### Mean nearest-neighbour distance and formation energy for a set of crystals that contain yttrium

For 11 crystals that contain yttrium, we calculated mean nearest-neighbour distance and formation energy with PET-OMAD-S, using UPET 0.3.1. The results are given in the following table. Unlike the other columns, the mean atomic mass is taken from the formula and not from the calculations.

```
crystal               mean nearest-neighbour distance (Å)  formation energy (eV/atom)  mean atomic mass (u)
YSc5N6 (C2/m)                                        2.22                       -2.03                  33.1
Y6ScAlN8 (R-3m)                                      2.34                       -1.75                  44.8
YTi2S4I (P4/mmm)                                     2.45                       -1.36                  55.0
YSc3GaInN6 (Cm)                                      2.20                       -1.30                  41.0
YSc2In2N5 (Immm)                                     2.27                       -1.10                  47.8
YInN2 (Cmmm)                                         2.34                       -0.86                  57.9
Y2Al2SiGe (Amm2)                                     2.74                       -0.70                  55.4
YMgGa (P-62m)                                        2.88                       -0.54                  61.0
Y3ZnAg2 (P-3m1)                                      3.06                       -0.35                  91.3
YGaPb (half-Heusler)                                 2.97                       -0.26                 121.9
Y3Mg2Tl (P-3m1)                                      3.19                       -0.25                  86.6
```

There is a general tendency for the mean atomic mass to be higher in crystals whose mean nearest-neighbour distance is larger. An exception is found in Y3Mg2Tl and YGaPb. The mean nearest-neighbour distance is 3.19 Å for Y3Mg2Tl and 2.97 Å for YGaPb, so Y3Mg2Tl has the larger mean nearest-neighbour distance, while its mean atomic mass, 86.6 u, is lower than that of YGaPb, 121.9 u. At the upper end of the mean nearest-neighbour distance column stands Y3Mg2Tl with 3.19 Å. At the lower end stands YSc3GaInN6 with 2.20 Å.